Worked example: density, density of states near the Fermi level and mean nearest-neighbour distance of crystals of space group R3m that contain nitrogen

In this exercise we work with 10 crystals of space group R3m that contain nitrogen, whose density, density of states near the Fermi level and mean nearest-neighbour distance were computed at the PBEsol level in VASP.

| crystal | density (g/cm³) | DOS within 0.2 eV of the Fermi level (states/eV per atom) | mean nearest-neighbour distance (Å) |
|---|---|---|---|
| HfTiSiN | 8.2 | 0.55 | 2.2665 |
| ZrHfGeN | 9.7 | 0.41 | 2.3763 |
| Zr2Hf2CN2 | 10.2 | 0.41 | 2.2519 |
| Zr2HfTi2N5 | 8.1 | 0.36 | 2.1912 |
| Hf2Ti2CN3 | 10.0 | 0.34 | 2.1761 |
| HgSnN2 | 8.9 | 0.24 | 2.1078 |
| Ga4InSb3N2 | 5.9 | 0.22 | 2.2561 |
| In4Sb2PN | 5.8 | 0.20 | 2.5057 |
| Zn2NF | 5.1 | 0.16 | 1.9618 |
| B5P2N3 | 3.3 | 0.06 | 1.6452 |

The density ranges from 3.3 g/cm³ for B5P2N3 up to 10.2 g/cm³ for Zr2Hf2CN2. As a rule, though not without exceptions, a higher density of states near the Fermi level goes together with a higher density in this table. Against the tendency, HfTiSiN combines a higher density of states near the Fermi level than Hf2Ti2CN3 (0.55 states/eV per atom against 0.34 states/eV per atom) with a density that is lower (8.2 g/cm³ against 10.0 g/cm³). Splitting the table helps. For the 5 crystals that contain hafnium, the mean density is 9.2 g/cm³, and for the remaining ones it is 5.8 g/cm³.